## Comparison of films that contain oxygen by mean nearest-neighbour distance, band gap and surface energy

Runs with PBE in VASP 6.6.1 give the mean nearest-neighbour distance, band gap and surface energy of 9 films that contain oxygen shown below.

```json
[
  {"crystal": "BaSrCuO3(100)", "crystal structure": "C2/m", "film": "6.5 Å", "mean nearest-neighbour distance (Å)": 2.194, "band gap (eV)": 0.000, "surface energy (J/m²)": 0.42},
  {"crystal": "CaHfTeO2(100)", "crystal structure": "I4mm", "film": "3.8 Å", "mean nearest-neighbour distance (Å)": 2.216, "band gap (eV)": 1.643, "surface energy (J/m²)": 0.52},
  {"crystal": "Nb2O5(010)", "crystal structure": "Pmmn", "film": "13.0 Å", "mean nearest-neighbour distance (Å)": 1.865, "band gap (eV)": 1.412, "surface energy (J/m²)": 0.58},
  {"crystal": "TaNbO5(100)", "crystal structure": "Pmn2_1", "film": "7.7 Å", "mean nearest-neighbour distance (Å)": 1.866, "band gap (eV)": 2.476, "surface energy (J/m²)": 0.59},
  {"crystal": "MgAlGaO4(11-20)", "crystal structure": "R3m", "film": "7.9 Å", "mean nearest-neighbour distance (Å)": 1.907, "band gap (eV)": 2.350, "surface energy (J/m²)": 0.89},
  {"crystal": "VO2(001)", "crystal structure": "P4_2/mnm", "film": "5.7 Å", "mean nearest-neighbour distance (Å)": 1.782, "band gap (eV)": 0.000, "surface energy (J/m²)": 0.97},
  {"crystal": "MgZnO2(100)", "crystal structure": "Pmn2_1", "film": "6.6 Å", "mean nearest-neighbour distance (Å)": 1.927, "band gap (eV)": 2.190, "surface energy (J/m²)": 1.10},
  {"crystal": "InCuO2(10-10)", "crystal structure": "R-3m", "film": "5.8 Å", "mean nearest-neighbour distance (Å)": 1.882, "band gap (eV)": 0.000, "surface energy (J/m²)": 1.16},
  {"crystal": "RhIrO4(100)", "crystal structure": "Cmmm", "film": "12.8 Å", "mean nearest-neighbour distance (Å)": 1.966, "band gap (eV)": 0.000, "surface energy (J/m²)": 1.52}
]
```

Sorted by surface energy, the crystals show no clear pattern in band gap. With almost equal surface energies (0.58 J/m² and 0.59 J/m²), Nb2O5(010) and TaNbO5(100) still differ clearly in band gap: 1.412 eV against 2.476 eV.